Table of lattice parameter a and density of states near the Fermi level for crystals of space group R3m that contain selenium

For 8 crystals of space group R3m that contain selenium I ran rev-vdW-DF2 calculations in CP2K 2026.2. The table shows the resulting lattice parameter a and density of states near the Fermi level. The mean atomic mass column comes straight from the chemical formula, not from the calculations.

```
crystal     a (Å)  mean atomic mass (u)  DOS within 0.2 eV of the Fermi level (states/eV per atom)
Hg4SnTe4Se  4.342                 151.0                                                      0.390
Cd4SnTe4Se  4.335                 115.8                                                      0.230
Sc2GeTe3Se  3.922                  89.2                                                      0.988
GaAsTeSe2   3.906                  86.0                                                      0.171
Ga2TeSe2    3.818                  85.0                                                      0.314
ReMoSe2S2   3.221                  84.0                                                      0.555
MoSnSe2S2   3.464                  72.8                                                      0.323
Al2TeSe2    3.794                  67.9                                                      0.213
```

Sc2GeTe3Se has the highest density of states near the Fermi level in the table at 0.988 states/eV per atom, and GaAsTeSe2 has the lowest density of states near the Fermi level at 0.171 states/eV per atom. I can't see any clear relation between the density of states near the Fermi level and the mean atomic mass in this table.

Calculations of this kind don't tell you whether all of these crystals can actually be made, and some of them exist only on paper.